Films with (11-20) faces: minimum direct gap, electron affinity and ionisation energy

The table below lists the minimum direct gap, electron affinity and ionisation energy of 17 films with (11-20) faces, all calculated with HSE06@PBE in GPAW. The geometries used here come from an earlier relaxation with PBE.

| crystal | crystal structure | film | minimum direct gap (eV) | electron affinity (eV) | ionisation energy (eV) |
|---|---|---|---|---|---|
| SrPbF4(11-20) | R-3m | 6.3 Å | 6.0 | 1.286 | 7.1 |
| Mg2SeS(11-20) | P3m1 | 6.2 Å | 3.9 | 2.892 | 6.8 |
| AlBN2(11-20) | R3m | 8.6 Å | 3.8 | 2.160 | 6.0 |
| LiAlS2(11-20) | R3m | 7.6 Å | 3.7 | 3.166 | 6.8 |
| AlH3(11-20) | R-3c | 6.7 Å | 3.7 | 3.863 | 7.2 |
| Ga2O3(11-20) | R-3 | 10.2 Å | 3.6 | 5.412 | 9.1 |
| CdZnS2(11-20) | R3m | 4.0 Å | 3.4 | 3.457 | 6.9 |
| ZnCdSeS(11-20) | R3m | 4.1 Å | 3.2 | 3.496 | 6.7 |
| BaSrO2(11-20) | R-3m | 7.6 Å | 3.1 | 1.072 | 4.1 |
| GaP(11-20) | wurtzite | 3.9 Å | 2.8 | 3.525 | 6.3 |
| ZnSiN2(11-20) | R3m | 9.2 Å | 2.5 | 3.948 | 6.4 |
| MgCd2Te3(11-20) | P3m1 | 9.3 Å | 2.3 | 3.588 | 5.9 |
| Ga3AsP2(11-20) | P3m1 | 7.9 Å | 2.3 | 3.790 | 5.6 |
| Cd3TeSe2(11-20) | P3m1 | 9.0 Å | 1.9 | 4.108 | 6.1 |
| GaInN2(11-20) | R3m | 6.8 Å | 1.8 | 4.525 | 6.2 |
| Ga2CS(11-20) | R3m | 5.3 Å | 1.3 | 4.168 | 5.4 |
| CaCd2As2(11-20) | P-3m1 | 6.7 Å | 0.7 | 4.008 | 4.7 |

Ga2O3(11-20) has the largest electron affinity in the table at 5.412 eV, while BaSrO2(11-20) has the smallest at 1.072 eV. The electron affinity and the minimum direct gap broadly run against each other here: where the first is larger, the second is usually smaller. This does not hold for Ga2O3(11-20) and MgCd2Te3(11-20): the electron affinity of Ga2O3(11-20) is larger (5.412 eV compared with 3.588 eV), but its minimum direct gap is larger, 3.6 eV against 2.3 eV. Splitting the table, the 5 crystals that contain gallium come to a mean electron affinity of 4.284 eV, and the others to 3.087 eV.